For 17 crystals that contain aluminium, we calculated formation energy and density of states near the Fermi level with PBEsol, using CP2K 2026.2. The results are given in the following table. Only the mean atomic mass is not a calculated quantity here. It is fixed by the formula.

| crystal | structure | formation energy (eV/atom) | mean atomic mass (u) | DOS within 0.2 eV of the Fermi level (states/eV per atom) |
|---|---|---|---|---|
| Hf2AlB2 | Cmmm | −0.76 | 81.12 | 0.270 |
| V6AlSb | Pm-3 | −0.14 | 56.80 | 1.447 |
| Li3Al2 | R-3m | −0.19 | 14.96 | 0.195 |
| TiAl2 | Cmcm | −0.34 | 33.94 | 0.717 |
| Al6Cu3Pt | Pm | −0.39 | 54.76 | 0.264 |
| Zn2Al3 | C2/m | 0.03 | 42.34 | 0.349 |
| TiAl4 | I4/mmm | −0.18 | 31.16 | 0.485 |
| Al4CoNiPt2 | I4mm | −0.76 | 76.96 | 0.384 |
| Mn2AlB2 | Cmmm | −0.49 | 31.70 | 0.483 |
| MnAl2RePb2 | P-4m2 | 0.25 | 118.25 | 0.369 |
| Ti2NbAl3 | P-3m1 | −0.27 | 44.93 | 0.644 |
| AlCu4Ag3 | Pmm2 | 0.01 | 75.60 | 0.274 |
| TiAl3Ni3Mo | R3m | −0.36 | 50.11 | 0.505 |
| Al4WC5 | R-3m | 0.34 | 35.18 | 0.420 |
| Al3Pd5 | Cmmm | −0.78 | 76.63 | 0.380 |
| Li2AlPd | F-43m | −0.51 | 36.82 | 0.366 |
| Al2NiCu2 | R3m | −0.12 | 47.95 | 0.480 |

The density of states near the Fermi level ranges from 0.195 states/eV per atom for Li3Al2 to 1.447 states/eV per atom for V6AlSb. The density of states near the Fermi level does not follow the mean atomic mass in any evident way for this set of crystals.